This table holds 10 crystals of space group Pmm2. Each row gives the mean nearest-neighbour distance and formation energy, calculated with MACE-MPA-0+D3(BJ) in MACE 0.3.16.

<table>
<tr><th>crystal</th><th>mean nearest-neighbour distance (Å)</th><th>formation energy (eV/atom)</th></tr>
<tr><td>BaSrTi2O6</td><td>2.084</td><td>-3.35</td></tr>
<tr><td>Sr2ZrTiO6</td><td>2.089</td><td>-3.39</td></tr>
<tr><td>Sr2HfTiO6</td><td>2.098</td><td>-3.49</td></tr>
<tr><td>Ba3Ti2SnO9</td><td>2.127</td><td>-3.02</td></tr>
<tr><td>TiCdCl2O2</td><td>2.167</td><td>-2.02</td></tr>
<tr><td>ZrTiI2N2</td><td>2.340</td><td>-1.46</td></tr>
<tr><td>W3MoS8</td><td>2.406</td><td>-0.97</td></tr>
<tr><td>W3MoSe8</td><td>2.533</td><td>-0.63</td></tr>
<tr><td>In4As3P</td><td>2.603</td><td>-0.18</td></tr>
<tr><td>W3MoTe8</td><td>2.709</td><td>-0.14</td></tr>
</table>

As a rule, a larger mean nearest-neighbour distance comes with a higher formation energy. The rule is a tendency, not a law. An exception is Sr2HfTiO6 against BaSrTi2O6. Its mean nearest-neighbour distance is larger (2.098 Å against 2.084 Å), yet its formation energy is lower (-3.49 eV/atom against -3.35 eV/atom). The mean formation energy is -3.05 eV/atom for the 5 crystals that contain oxygen and -0.68 eV/atom for all others. At the top of the formation energy scale stands W3MoTe8, with -0.14 eV/atom. At the bottom stands Sr2HfTiO6, with -3.49 eV/atom.